Here are 14 films with (100) faces with their density of states near the Fermi level and work function. The values were calculated with PBEsol, using Quantum ESPRESSO 7.5. Before these calculations, the structures were relaxed with PBE, which is a different method from the one used for the values here.

| crystal | crystal structure | film | DOS within 0.2 eV of the Fermi level (states/eV per atom) | work function (eV) |
|---|---|---|---|---|
| IrO2(100) | – | 11 Å, O at the surface | 0.81 | 6.158 |
| WO2(100) | – | 10 Å, O at the surface | 0.33 | 5.944 |
| Ir5S2O8(100) | – | 11 Å, S at the surface | 0.61 | 5.399 |
| Cu2Pt(100) | C2/m | 15.8 Å | 0.53 | 5.021 |
| W2SO3(100) | – | 10 Å, S at the surface | 0.34 | 4.790 |
| Ag3Sn(100) | – | 7 Å, Ag at the surface | 0.32 | 4.465 |
| W3Mo2(100) | C2/m | 6.5 Å | 1.03 | 4.449 |
| Ti2PdPt(100) | – | 9 Å, Pd at the surface | 1.26 | 4.373 |
| TaWMo(100) | Fmm2 | 8.0 Å | 1.02 | 4.155 |
| ZrNiSi2(100) | Pmn2_1 | 9.7 Å | 0.43 | 4.133 |
| W2SeO3(100) | – | 10 Å, Se at the surface | 0.45 | 4.123 |
| MgW(100) | Cmmm | 11.8 Å | 0.79 | 3.674 |
| MgZn(100) | – | 8 Å, Mg at the surface | 0.40 | 3.537 |
| TiSi(100) | Pnma | 16.3 Å | 0.52 | 3.003 |

The work function does not follow the density of states near the Fermi level in any obvious way in this set. A similar density of states near the Fermi level does not guarantee a similar work function. Cu2Pt(100) and TiSi(100) sit at 0.53 states/eV per atom and 0.52 states/eV per atom, yet their work function values are 5.021 eV and 3.003 eV. The 5 crystals that contain oxygen have a mean work function of 5.283 eV, the others one of 4.090 eV. Of the crystals in the table, IrO2(100) has the largest work function (6.158 eV) and TiSi(100) the smallest work function (3.003 eV).